For 11 crystals that contain oxygen, the table gives the density, band gap and volume per atom as we calculate them with PBEsol, using VASP. Calculations of this kind do not show whether all of these crystals can be made, and some exist only on paper.

| crystal | density (g/cm³) | band gap (eV) | volume per atom (Å³) |
|---|---|---|---|
| AlPO4 (P2_1) | 2.1 | 5.54 | 15.90 |
| CaZrO3 (I4/mcm) | 4.6 | 3.70 | 13.03 |
| Ca2ZrTiO6 (I4/m) | 4.4 | 2.88 | 12.03 |
| MgTiZnSnO6 (R3) | 5.4 | 2.74 | 10.86 |
| Ca4BiSbO (I4mm) | 4.7 | 0.80 | 25.45 |
| MoSnO5 (Pmn2_1) | 5.0 | 0.70 | 14.01 |
| Ba2CaGe4PbO12 (I4/mmm) | 7.3 | 0.00 | 11.49 |
| ZnCdO2 (R-3m) | 7.7 | 0.00 | 11.34 |
| Sr2GaBiO6 (Fm-3m) | 7.0 | 0.00 | 13.10 |
| Sr2MgOsO6 (Fm-3m) | 6.6 | 0.00 | 12.16 |
| Sr2TaRuO6 (C2/m) | 7.4 | 0.00 | 12.42 |

The density tends to fall as the band gap rises: where the band gap is larger, the density is mostly lower. The tendency does not hold for CaZrO3 and Ca2ZrTiO6. Although CaZrO3 has the larger band gap of the two, 3.70 eV against 2.88 eV, its density of 4.6 g/cm³ is higher than the 4.4 g/cm³ of Ca2ZrTiO6. Among the crystals that contain strontium, 3 in all, the mean density is 7.0 g/cm³. For the rest it is 5.2 g/cm³. Of all entries, ZnCdO2 shows the highest density (7.7 g/cm³) and AlPO4 the lowest density (2.1 g/cm³).